Young's modulus, density, Debye temperature and Poisson's ratio across crystals that contain platinum

Here are calculated Young's modulus, density, Debye temperature and Poisson's ratio for 10 crystals that contain platinum. The calculations were done with PBEsol in the unnamed code.

\begin{tabular}{lrrrrr}
\hline
crystal & structure & Young's modulus (GPa) & density (g/cm³) & elastic Debye temperature (K) & Poisson's ratio \\
\hline
TaPt & P4/mmm & 338.18 & 19.667 & 340.89 & 0.293 \\
Pd2Pt7 & P-31m & 192.94 & 19.549 & 258.22 & 0.382 \\
AlInPt6 & P4/mmm & 222.36 & 17.880 & 290.14 & 0.345 \\
Pt6SiGe2 & P-62m & 128.92 & 16.645 & 227.75 & 0.401 \\
PtBi & NiAs type & 93.86 & 14.830 & 180.26 & 0.373 \\
AlCuPt2 & I4/mmm & 219.48 & 14.650 & 331.38 & 0.335 \\
PtSn & NiAs type & 128.77 & 13.007 & 235.78 & 0.354 \\
ThPt2Si2 & Fmmm & 151.80 & 12.809 & 269.24 & 0.357 \\
PtSb & NiAs type & 97.11 & 12.773 & 203.24 & 0.386 \\
ThLaPt4Si4 & Cmmm & 129.63 & 11.838 & 257.68 & 0.364 \\
\hline
\end{tabular}

The highest Debye temperature in the table belongs to TaPt (340.89 K), the lowest to PtBi (180.26 K). On the whole, Young's modulus rises with Debye temperature in this table, with some exceptions. One case against the trend: for AlCuPt2 the Debye temperature is 331.38 K and the Young's modulus is 219.48 GPa, for AlInPt6 the Debye temperature is 290.14 K and the Young's modulus is 222.36 GPa. The higher Debye temperature here comes with the lower Young's modulus.